# Computed values of elastic constant C11, elastic constant C12 and Poisson's ratio for crystals of three elements

The elastic constant C11, elastic constant C12 and Poisson's ratio of 17 crystals of three elements were obtained from PET-MAD-S 1.6 calculations run in UPET 0.3.1, and the results are tabulated here.

| crystal | structure | C11 (GPa) | C12 (GPa) | Poisson's ratio |
|---|---|---|---|---|
| GaInP2 | P3m1 | 123 | 49.9 | 0.272 |
| Sr2HgPt | R3m | 68 | 52.0 | 0.348 |
| WSiC2 | P-4m2 | 361 | 126.0 | 0.350 |
| Ca3PCl3 | Pm-3m | 98 | 13.1 | 0.213 |
| TaVN | P3m1 | 406 | 124.3 | 0.337 |
| ZnIn2O4 | spinel | 216 | 122.5 | 0.323 |
| Pd6SiGe2 | P-6 | 208 | 143.6 | 0.392 |
| GaHgO2 | P6_3/mmc | 240 | 94.4 | 0.369 |
| Ga3SbAs2 | I-4m2 | 114 | 19.7 | 0.236 |
| Al6CuIr | P-6m2 | 151 | 148.5 | 0.435 |
| Li2GeN2 | I4/mmm | 68 | 13.8 | 0.338 |
| MgHg4Se5 | I-4m2 | 69 | 28.8 | 0.370 |
| Cs3RbI4 | Im-3m | 26 | 5.1 | 0.230 |
| LiGaSe2 | I-42d | 52 | 25.2 | 0.290 |
| TaNbSe8 | P422 | 117 | 12.3 | 0.178 |
| Hf4RuN5 | I4/mmm | 393 | 210.6 | 0.377 |
| SrAgSi3 | I4mm | 101 | 61.4 | 0.312 |

- Of the crystals in the table, Al6CuIr had the highest Poisson's ratio, at 0.435, and TaNbSe8 the lowest, at 0.178.
- Where the elastic constant C12 was higher, the Poisson's ratio was usually higher too.
- One counterexample was TaVN, whose elastic constant C12 of 124.3 GPa was higher than that of MgHg4Se5, at 28.8 GPa. Its Poisson's ratio, 0.337, was nevertheless lower than the 0.370 found for MgHg4Se5.